Listed below are 6 crystals of space group Fm-3m with their elastic constant C44 and Debye temperature, as calculated with EAM in LAMMPS.

```
crystal  C44 (GPa)  elastic Debye temperature (K)
NiMo3       101.64                            427
AlAg7        45.30                            232
Fe7Cu        79.14                            285
NiAu7        50.30                            180
AgMo3        96.54                            393
CuAu7        49.50                            177
```

The elastic constant C44 ranged from 45.30 GPa for AlAg7 to 101.64 GPa for NiMo3. The crystals with the higher Debye temperature generally also had the higher elastic constant C44. An exception was AlAg7: its Debye temperature of 232 K was higher than the 180 K of NiAu7, yet its elastic constant C44, 45.30 GPa, was lower than that of NiAu7, 50.30 GPa.